### Calculated minimum direct gaps of crystals that contain carbon

This table brings together the minimum direct gaps of 10 crystals that contain carbon. The numbers come from calculations with AM05 in VASP 6.6.1. The crystal structures were relaxed beforehand with r2SCAN. One column, the mean atomic mass, is simply worked out from the formula rather than calculated.

```json
[
  {"crystal": "Si8Ge7C (C2)", "minimum direct gap (eV)": 0.4, "mean atomic mass (u)": 46.6},
  {"crystal": "SnH5CI3N2 (Amm2)", "minimum direct gap (eV)": 0.8, "mean atomic mass (u)": 45.4},
  {"crystal": "SnAs2H5CI3 (Amm2)", "minimum direct gap (eV)": 1.2, "mean atomic mass (u)": 55.5},
  {"crystal": "CuCSN (P6_3mc)", "minimum direct gap (eV)": 2.4, "mean atomic mass (u)": 30.4},
  {"crystal": "Y2C3N6 (C2/m)", "minimum direct gap (eV)": 2.6, "mean atomic mass (u)": 27.1},
  {"crystal": "GeC (wurtzite)", "minimum direct gap (eV)": 2.9, "mean atomic mass (u)": 42.3},
  {"crystal": "SiC (R3m)", "minimum direct gap (eV)": 3.1, "mean atomic mass (u)": 20.0},
  {"crystal": "Mg2ZnC3N6 (C2/m)", "minimum direct gap (eV)": 3.2, "mean atomic mass (u)": 19.5},
  {"crystal": "GeC (zinc blende)", "minimum direct gap (eV)": 3.4, "mean atomic mass (u)": 42.3},
  {"crystal": "CaCO3 (Pnma)", "minimum direct gap (eV)": 4.7, "mean atomic mass (u)": 20.0}
]
```

The largest minimum direct gap belongs to CaCO3 and the smallest minimum direct gap to Si8Ge7C, with 4.7 eV and 0.4 eV respectively. On the whole, the minimum direct gap and the mean atomic mass run against each other: where the minimum direct gap is larger, the mean atomic mass tends to be lower. Compare GeC (zinc blende) with Y2C3N6: the minimum direct gap is larger for GeC (zinc blende) (3.4 eV against 2.6 eV), while the mean atomic mass is higher (42.3 u against 27.1 u). These results don't show which of the crystals can be made in practice, and a few of them exist only on paper.